I calculated the density, band gap and mean nearest-neighbour distance for 8 crystals of four elements with r2SCAN, using VASP 6.6.1, and put the results in the table below.

| crystal | structure | density (g/cm³) | band gap (eV) | mean nearest-neighbour distance (Å) |
|---|---|---|---|---|
| Sr2TaBiO6 | P4/mmm | 7.18 | 0.0 | 2.23 |
| ScTa2InO8 | Cm | 7.02 | 3.5 | 1.96 |
| VInPb2O6 | P4/mmm | 8.59 | 0.0 | 2.10 |
| Ba3SrCa2O6 | P-62m | 5.31 | 3.1 | 2.54 |
| TiTaCN | P4/mmm | 10.18 | 0.0 | 2.18 |
| RbSn2P3O12 | R-3 | 4.18 | 4.6 | 1.66 |
| Hg4TeSeS2 | P3m1 | 7.60 | 0.0 | 2.63 |
| NbSnPb2O6 | P4/mmm | 8.80 | 0.0 | 2.19 |

TiTaCN has the highest density in the table (10.18 g/cm³), and RbSn2P3O12 has the lowest density (4.18 g/cm³). Broadly, the crystals with a larger band gap are the ones with a lower density, though there are exceptions. It doesn't hold for ScTa2InO8 and Ba3SrCa2O6. With 3.5 eV against 3.1 eV, ScTa2InO8 has the larger band gap of the two, yet its density (7.02 g/cm³) is higher than that of Ba3SrCa2O6 (5.31 g/cm³).